## Carbon vacancies: outward shift of the neighbours and maximum shift of a host atom

The table below covers 12 carbon vacancies. For each one it gives the outward shift of the neighbours and maximum shift of a host atom as I computed them with SevenNet-0 in SevenNet 0.13.0.

| crystal | crystal structure | defect | mean outward shift of neighbours (Å) | max. shift of a host atom (Å) |
|---|---|---|---|---|
| SiC | R3m | C vacancy (site 1 of 5), cell of 39 atoms | 0.02 | 0.052 |
| Ge4SnC3 | P3m1 | C vacancy (site 3 of 3), cell of 31 atoms | 0.39 | 0.434 |
| KAgMo2C2 | P-6m2 | C vacancy, cell of 23 atoms | 0.25 | 0.248 |
| TaNb3C4 | Pm-3m | C vacancy (next to 6 Nb), cell of 31 atoms | 0.11 | 0.112 |
| Al4C3 | R-3m | C vacancy (6-fold site), cell of 27 atoms | 0.08 | 0.087 |
| HfTa3WC5 | R3m | C vacancy (site 4 of 5), cell of 29 atoms | 0.06 | 0.081 |
| Si5SnC6 | R3 | C vacancy (site 3 of 4), cell of 23 atoms | 0.16 | 0.459 |
| CrMoC2 | P6_3/mmc | C vacancy, cell of 31 atoms | 0.08 | 0.243 |
| Hf2W2C3 | R-3m | C vacancy (next to 3 Hf and 3 W), cell of 27 atoms | 0.06 | 0.139 |
| ZrTaC2 | P4/mmm | C vacancy (next to 4 Ta and 2 Zr), −1.6% biaxial strain in the (001) plane, cell of 31 atoms | 0.06 | 0.083 |
| Ta2NbC3 | I4/mmm | C vacancy (next to 1 Nb and 5 Ta), cell of 29 atoms | 0.07 | 0.085 |
| Ta2VC3 | I4/mmm | C vacancy (next to 5 Ta and 1 V), cell of 29 atoms | 0.05 | 0.080 |

I get the largest outward shift of the neighbours for the C vacancy in Ge4SnC3, 0.39 Å, and the smallest outward shift of the neighbours for the C vacancy in SiC, 0.02 Å. I see a tendency for a larger maximum shift of a host atom to come with a larger outward shift of the neighbours, with a few entries that don't follow it. It doesn't hold for every pair. For the C vacancy in Hf2W2C3 I get a maximum shift of a host atom of 0.139 Å and an outward shift of the neighbours of 0.06 Å, for the C vacancy in Al4C3 a maximum shift of a host atom of 0.087 Å and an outward shift of the neighbours of 0.08 Å, so the C vacancy in Hf2W2C3 has the larger maximum shift of a host atom but its outward shift of the neighbours is smaller.